We begin with a table of 12 crystals that contain tin. It shows the bulk modulus, mean nearest-neighbour distance and Debye temperature of each crystal, calculated in SevenNet with SevenNet-l3i5.

| crystal | structure | bulk modulus (GPa) | mean nearest-neighbour distance (Å) | elastic Debye temperature (K) |
|---|---|---|---|---|
| Hf2SiSnO8 | Imm2 | 202.31 | 1.9246 | 515.5 |
| Fe2RuSn | F-43m | 181.35 | 2.6662 | 167.8 |
| Cu2SnS3 | Cm | 65.47 | 2.3235 | 236.5 |
| Si3Sn | P-4m2 | 61.68 | 2.4529 | 353.1 |
| SrCaSn2Se6 | Fm-3m | 45.61 | 2.8579 | 196.9 |
| Ta6InSn | Pm-3 | 173.97 | 2.7315 | 211.9 |
| Si3SnO8 | P2 | 234.82 | 1.7975 | 820.7 |
| BaSrTiSnO6 | F-43m | 152.10 | 2.1742 | 537.4 |
| CdSn4Se5 | I4/m | 48.58 | 2.9154 | 205.4 |
| Mn6GeSn | P4/mmm | 102.18 | 2.6199 | 378.4 |
| MnRu5Sn6 | C2/m | 124.63 | 2.6551 | 249.2 |
| Cu5AuSn2 | Pmm2 | 100.54 | 2.6659 | 167.0 |

- When we compare Debye temperature and mean nearest-neighbour distance, we find that they tend to move in opposite directions: a higher Debye temperature mostly goes with a smaller mean nearest-neighbour distance.
- The tendency does not hold for every pair. Compare CdSn4Se5 and Cu5AuSn2: CdSn4Se5 has the higher Debye temperature (205.4 K against 167.0 K), while its mean nearest-neighbour distance is larger (2.9154 Å against 2.6659 Å).
- Among these crystals, the Debye temperature is highest for Si3SnO8 and lowest for Cu5AuSn2, with values of 820.7 K and 167.0 K respectively.